# Calculated density and elastic constant C44 of crystals that contain aluminium

Here we look at 14 crystals that contain aluminium. Their density and elastic constant C44 were calculated in tblite with GFN1-xTB, and the table below shows the results.

| crystal | density (g/cm³) | C44 (GPa) |
|---|---|---|
| Al2GaAsP2 (I-4m2) | 3.309 | 45.06 |
| AlIn3P3N (P3m1) | 4.336 | 16.81 |
| AlIn3P4 (P-4m2) | 4.100 | 35.24 |
| AlIn4P5 (I-4m2) | 4.195 | 34.31 |
| Al3GaInP5 (R3m) | 3.094 | 30.36 |
| Al4Ga2As5N (P3m1) | 4.269 | 20.44 |
| Al3GaAs3P (R3m) | 3.826 | 26.78 |
| AlAs (Pa-3) | 4.364 | 35.05 |
| Al3GaP4 (P-43m) | 2.631 | 41.73 |
| AlGa2In2P5 (I-4m2) | 3.886 | 42.14 |
| AlGa3O6 (R3) | 5.339 | 10.04 |
| Al6AsP5 (P-4m2) | 2.525 | 47.07 |
| AlGa5SbAs5 (P3m1) | 4.925 | 21.35 |
| Al2AsP (F-43m) | 3.095 | 45.27 |

Crystals with a higher elastic constant C44 tend to have a lower density. You can see an exception in AlGa2In2P5 and Al3GaInP5: AlGa2In2P5 has the higher elastic constant C44 of the two, 42.14 GPa compared with 30.36 GPa, and still its density (3.886 g/cm³) is higher than that of Al3GaInP5 (3.094 g/cm³). A further exception is AlAs. Its elastic constant C44 of 35.05 GPa is higher than that of Al3GaAs3P, which has 26.78 GPa, but its density is higher, at 4.364 g/cm³ compared with 3.826 g/cm³.